## Table of maximum atomic spin moments for crystals of space group Cmmm

I have now computed maximum atomic spin moments for 16 crystals of space group Cmmm with LDA, running GPAW, and the results are collected in the following table. The crystal structures used here had already been relaxed with PBE before I ran these calculations. I list the mean atomic mass for reference. It comes from the chemical formula, not from the calculations.

```
crystal	max. spin moment of an atom (μB)	mean atomic mass (u)
RuPbSe4	0.0	104.0
HfTiTa2O8	0.5	59.7
TaRuO4	0.6	57.7
NbRuO4	0.6	43.0
HfV2MoSe8	0.7	84.0
Zr3VN4	0.8	47.6
RuPbO4	0.9	62.0
Al2CoCuRu2	1.0	63.1
TaFeS4	1.0	60.8
HfV2MoO8	1.3	42.0
CoRu	1.6	80.0
FeSbS4	1.7	51.0
Co3Pd	1.8	70.8
Fe3Co	2.4	56.6
FeRu	2.5	78.5
ZrHfCr2N4	2.5	53.7
```

The mean maximum atomic spin moment differs between the two groups, at 1.9 μB for the 4 crystals that contain iron and 1.0 μB for all others. The values of mean atomic mass do not follow the maximum atomic spin moment in any obvious way.